Calculated net spin moment per atom and band gap on the k-point mesh: crystals that contain manganese

Calculations with r2SCAN in VASP gave net spin moment per atom and band gap on the k-point mesh for 12 crystals that contain manganese. The table collects the results. The structures used here come from an earlier relaxation with PBE+U. Zero stands for any gap under 0.1 eV. Unlike the other columns, the mean atomic mass follows directly from the formula. Not every crystal listed here is known to be makeable. Some exist only as calculated structures.

| crystal | structure | mean atomic mass (u) | net moment per atom (μB) | gap on the k-point mesh (eV) |
|---|---|---|---|---|
| V2Mn2FeO8 | Cmce | 30.43 | 0.0 | 0.7 |
| MnIn2O4 | spinel | 49.80 | 0.0 | 1.0 |
| KNaMn2O3 | P2_12_12_1 | 31.42 | 0.0 | 1.1 |
| Na6V2MnF18 | P1 | 23.58 | 0.2 | 0.8 |
| MnIr3O4F6 | Fm-3m | 57.83 | 0.4 | 0.3 |
| MnAgRhO4 | Imma | 47.10 | 0.4 | 0.0 |
| Sr3CaMn4O12 | C2 | 35.73 | 0.6 | 0.2 |
| MnFe3Ag3O8 | R-3m | 44.94 | 0.8 | 0.7 |
| Ba2SrMn3O7 | Pmmm | 49.16 | 1.0 | 0.0 |
| Mn4Ag3O8 | Pmmn | 44.76 | 1.0 | 0.0 |
| VMn6AgO12 | R-3 | 34.02 | 1.2 | 0.0 |
| NaMn5O8 | Pmna | 30.41 | 1.4 | 0.0 |

In most pairs of crystals, the one with the larger band gap on the k-point mesh has the smaller net spin moment per atom. One exception is MnFe3Ag3O8. Its band gap on the k-point mesh of 0.7 eV exceeds the 0.0 eV of MnAgRhO4. Its net spin moment per atom, 0.8 μB, is nevertheless larger than the 0.4 μB of MnAgRhO4.